## Elastic constant C11, Poisson's ratio, volume per atom and elastic constant C44 of crystals that contain nitrogen

The values of elastic constant C11, Poisson's ratio, volume per atom and elastic constant C44 shown here for 7 crystals that contain nitrogen were obtained from calculations with PET-OMat-S, run in UPET 0.3.1.

| crystal | C11 (GPa) | Poisson's ratio | volume per atom (Å³) | C44 (GPa) |
|---|---|---|---|---|
| Ca2PbN2 (I4/mmm) | 159 | 0.2250 | 18.0 | 52.4 |
| Li12WMoN8 (P-4m2) | 183 | 0.1582 | 10.0 | 68.7 |
| Al2Ga3InN6 (P31m) | 316 | 0.2423 | 12.0 | 91.1 |
| Zr4VN5 (R-3m) | 390 | 0.2715 | 11.5 | 159.8 |
| ZrHf4CN4 (R3m) | 429 | 0.2487 | 11.9 | 164.6 |
| Ti5C2N3 (P-6m2) | 433 | 0.3132 | 10.2 | 37.7 |
| Zr2Ru3N5 (R-3m) | 526 | 0.2786 | 10.5 | 161.9 |

As a rule, though not without exceptions, the Poisson's ratio is higher for crystals whose elastic constant C11 is higher. The comparison of Li12WMoN8 with Ca2PbN2 runs against the tendency: the elastic constant C11 of Li12WMoN8 is higher (183 GPa against 159 GPa), whereas its Poisson's ratio is lower (0.1582 against 0.2250). The highest Poisson's ratio in the table belongs to Ti5C2N3 (0.3132), the lowest to Li12WMoN8 (0.1582).